Computed defect formation energy, density of states near the Fermi level and maximum shift of a host atom across nitrogen vacancies

Each row below is one of 9 nitrogen vacancies, with its defect formation energy, density of states near the Fermi level and maximum shift of a host atom as calculated by VASP using r2SCAN.

```
crystal    crystal structure                                               defect  defect formation energy (eV)  DOS within 0.4 eV of the Fermi level (states/eV per atom)  max. shift of a host atom (Å)
HfTi5N6                 P2/m            N vacancy (site 3 of 4), cell of 23 atoms                          3.19                                                      0.405                           0.09
Ti2NbMoN4              P-3m1  N vacancy (next to 3 Nb and 3 Ti), cell of 31 atoms                          3.28                                                      0.565                           0.13
Zr2Ti3N5                C2/m  N vacancy (next to 2 Ti and 4 Zr), cell of 29 atoms                          3.45                                                      0.418                           0.06
ZrHf2CN2               P-3m1                          N vacancy, cell of 23 atoms                          3.66                                                      0.264                           0.05
ZrHfN2                  R-3m                          N vacancy, cell of 27 atoms                          3.72                                                      0.324                           0.05
HfTiN2                P4/mmm  N vacancy (next to 4 Hf and 2 Ti), cell of 31 atoms                          3.86                                                      0.414                           0.01
ZrHf3C2N2               Pmm2           N vacancy (next to 6 Hf), cell of 31 atoms                          4.06                                                      0.218                           0.09
Ga6PN5                  P3m1            N vacancy (site 1 of 5), cell of 35 atoms                          4.17                                                      0.104                           0.18
HfTiN                   Cmmm  N vacancy (next to 2 Hf and 4 Ti), cell of 23 atoms                          4.34                                                      0.510                           0.10
```

The maximum shift of a host atom does not follow the defect formation energy in any obvious pattern within this set. At the upper end of the maximum shift of a host atom range is the N vacancy in Ga6PN5, with 0.18 Å. At the lower end is the N vacancy in HfTiN2, with 0.01 Å. The defects are neutral, and their energies are for atoms exchanged with the pure elements.